For 8 crystals of space group R3m, the table gives the density of states near the Fermi level and mean nearest-neighbour distance as obtained from PBE calculations carried out with VASP.

| crystal | DOS within 0.2 eV of the Fermi level (states/eV per atom) | mean nearest-neighbour distance (Å) |
|---|---|---|
| AlAuSeS | 0.214 | 2.5906 |
| BaHfBiSb | 0.240 | 3.1107 |
| AlB3As2P2 | 0.161 | 2.0564 |
| GaAgTe2 | 0.266 | 2.6819 |
| GaPd5Pb | 0.500 | 2.6520 |
| TiCoNiSi3 | 0.470 | 2.3408 |
| SiGe2C | 0.113 | 2.1260 |
| Hf2Ti2C3N | 0.185 | 2.2149 |

As a rule, though not always, a crystal with a larger mean nearest-neighbour distance also has a higher density of states near the Fermi level. BaHfBiSb and GaPd5Pb go against this trend. BaHfBiSb has the larger mean nearest-neighbour distance of the two (3.1107 Å against 2.6520 Å), yet its density of states near the Fermi level, 0.240 states/eV per atom, is lower than that of GaPd5Pb, 0.500 states/eV per atom.